Crystals of space group P4/mmm that contain silver: volume per atom, c-axis Drude plasma energy and c-axis product of resistivity and mean free path

Listed below are 11 crystals of space group P4/mmm that contain silver with their volume per atom, c-axis Drude plasma energy and c-axis product of resistivity and mean free path. The values were calculated in VASP at the PBE level. The mean atomic mass was taken from the formula and was not calculated.

```
crystal	volume per atom (Å³)	c-axis Drude plasma energy (eV)	mean atomic mass (u)	c-axis product of resistivity and mean free path (×10⁻¹⁶ Ω m²)
Al3Ag	16.8	7.9	47	10.345
LiAg	16.0	7.4	57	9.908
Co2NiAg	12.6	6.4	71	5.500
AgPd	16.4	6.2	107	12.563
NiCu2Ag	13.1	5.9	73	8.659
NiAgPt2	15.0	5.3	139	9.611
AgPt	16.5	4.7	151	17.672
TiTaAg2	17.4	4.0	111	16.667
Ti2AlAg	16.6	3.0	58	16.864
KAg	35.2	2.3	73	58.548
TaCo2Ag	13.7	2.2	102	55.822
```

Of the crystals in the table, Al3Ag had the highest c-axis Drude plasma energy, at 7.9 eV, and TaCo2Ag the lowest, at 2.2 eV. Where the c-axis product of resistivity and mean free path was larger, the c-axis Drude plasma energy was usually lower. The tendency did not hold for Al3Ag and NiCu2Ag. Al3Ag had a c-axis product of resistivity and mean free path of 10.345 ×10⁻¹⁶ Ω m² and a c-axis Drude plasma energy of 7.9 eV, while NiCu2Ag had 8.659 ×10⁻¹⁶ Ω m² and 5.9 eV, so the larger c-axis product of resistivity and mean free path came with the higher c-axis Drude plasma energy.

PBE usually gives volumes slightly larger than measured, and so densities slightly too low.